In this exercise we work with 13 crystals of space group P-6m2 that contain chlorine, whose mean nearest-neighbour distance, band gap and density were computed at the PBEsol level in GPAW 26.7.0.

\begin{tabular}{lrrr}
\hline
crystal & mean nearest-neighbour distance (Å) & band gap (eV) & density (g/cm³) \\
\hline
K3Br2Cl & 3.210 & 4.36 & 2.59 \\
CsMg2TlCl6 & 2.689 & 4.33 & 3.82 \\
KCdCClO3 & 1.878 & 1.47 & 3.64 \\
Mg2PCl & 2.582 & 1.15 & 2.13 \\
In3Br2Cl & 3.179 & 0.80 & 4.65 \\
K4PCl & 3.161 & 0.32 & 2.04 \\
Cs4PCl & 3.476 & 0.30 & 4.26 \\
Fe2AsCl & 2.395 & 0.00 & 5.96 \\
CaCdAsCl & 2.676 & 0.00 & 3.92 \\
Ba2Hf2P3Cl3 & 2.729 & 0.00 & 5.80 \\
ZnCdAsCl & 2.626 & 0.00 & 4.97 \\
ScNbN2Cl2 & 2.125 & 0.00 & 3.95 \\
MgCdAsCl & 2.621 & 0.00 & 4.12 \\
\hline
\end{tabular}

If the rows are compared pairwise, the one with the larger band gap usually has the lower density. Against the tendency, CsMg2TlCl6 combines a larger band gap than K4PCl (4.33 eV against 0.32 eV) with a density that is higher (3.82 g/cm³ against 2.04 g/cm³). We find a further exception in In3Br2Cl and CaCdAsCl. Although In3Br2Cl has the larger band gap of the two, 0.80 eV compared with 0.00 eV, its density (4.65 g/cm³) is higher than that of CaCdAsCl (3.92 g/cm³).

Keep in mind that PBEsol usually gives band gaps smaller than those measured.